Results for crystals that contain aluminium: minimum direct gap and volume per atom

We look at 6 crystals that contain aluminium in this table. The minimum direct gap and volume per atom were calculated with r2SCAN+rVV10, using VASP 6.6.1.

```
crystal	minimum direct gap (eV)	volume per atom (Å³)
Al2SbP (R3m)	0.8	24.59
LaAlO3 (R-3c)	4.4	10.80
Al2GaAs3 (P3m1)	1.6	22.69
AlGa2As3 (P3m1)	1.3	22.62
AlGa2Sb3 (P3m1)	0.7	28.81
AlGa2P3 (P3m1)	2.4	20.19
```

Of all crystals here, LaAlO3 has the largest minimum direct gap: 4.4 eV. AlGa2Sb3 has the smallest minimum direct gap: 0.7 eV. Crystals with a larger minimum direct gap tend to have a smaller volume per atom.

Compare Al2GaAs3 with AlGa2As3. The minimum direct gap is 1.6 eV for Al2GaAs3 and 1.3 eV for AlGa2As3. By the tendency, you would expect the opposite of what we find: the volume per atom of Al2GaAs3 is larger, 22.69 Å³ against 22.62 Å³. Going down a group gives the series AlGa2P3 2.4 eV, AlGa2As3 1.3 eV, AlGa2Sb3 0.7 eV. The minimum direct gap falls from each member to the next.